Effective electron mass, mean nearest-neighbour distance, formation energy and effective hole mass of crystals that contain selenium

For 12 crystals that contain selenium, effective electron mass, mean nearest-neighbour distance, formation energy and effective hole mass were calculated with r2SCAN using VASP and are tabulated below.

| crystal | structure | electron mass (mₑ) | mean nearest-neighbour distance (Å) | formation energy (eV/atom) | hole mass (mₑ) |
|---|---|---|---|---|---|
| TaCu3SeS3 | R3m | 1.2 | 2.333 | -0.704 | 0.757 |
| Li4SeS3 | P3m1 | 0.5 | 2.406 | -1.078 | 1.049 |
| Mg2CdSe2S | Cmc2_1 | 0.2 | 2.504 | -1.271 | 0.582 |
| Zn4Te3Se | I-42m | 0.1 | 2.541 | -0.626 | 0.239 |
| Hf2Sn2Te3Se4S | P1 | 0.6 | 2.548 | -0.634 | 0.787 |
| Zn3Cd3Te4SeS | Pm | 0.1 | 2.581 | -0.606 | 0.242 |
| MgCd4HgSe6 | Cm | 0.1 | 2.631 | -0.782 | 0.290 |
| Cd3PbSe4 | R3m | 0.2 | 2.692 | -0.658 | 0.795 |
| In2Ag2Te3Se | C2 | 0.1 | 2.703 | -0.410 | 0.150 |
| Cd7Te5Se2 | R3m | 0.1 | 2.760 | -0.602 | 0.244 |
| Cd5Te4Se | Imm2 | 0.1 | 2.768 | -0.595 | 0.222 |
| NaAgSe | P4/mmm | 0.1 | 2.829 | -0.669 | 0.383 |

On the whole, the effective hole mass is smaller where the formation energy is higher. Compared with MgCd4HgSe6, Hf2Sn2Te3Se4S has the higher formation energy (-0.634 eV/atom against -0.782 eV/atom), yet its effective hole mass of 0.787 mₑ is larger than the 0.290 mₑ of MgCd4HgSe6.